I calculated the Poisson's ratio and Young's modulus of 10 crystals of space group I4_1md with r2SCAN in VASP, and the results are in the table below.

| crystal | Poisson's ratio | Young's modulus (GPa) |
|---|---|---|
| Ga2TeS2 | 0.20 | 54 |
| NbN | 0.20 | 590 |
| TiS | 0.21 | 263 |
| Ga2TeSe2 | 0.21 | 45 |
| VS | 0.23 | 290 |
| TaP | 0.25 | 316 |
| TaAs | 0.27 | 260 |
| NbS | 0.27 | 260 |
| TaS | 0.29 | 262 |
| IrRuO4 | 0.34 | 283 |

- The Poisson's ratio rises steadily along the series VS 0.23, NbS 0.27, TaS 0.29, in which one element descends its group of the periodic table.
- I don't see a clear connection between the Young's modulus and the Poisson's ratio in these results.
- TiS and NbS have nearly the same Young's modulus (263 GPa and 260 GPa), but clearly different Poisson's ratios: 0.21 against 0.27.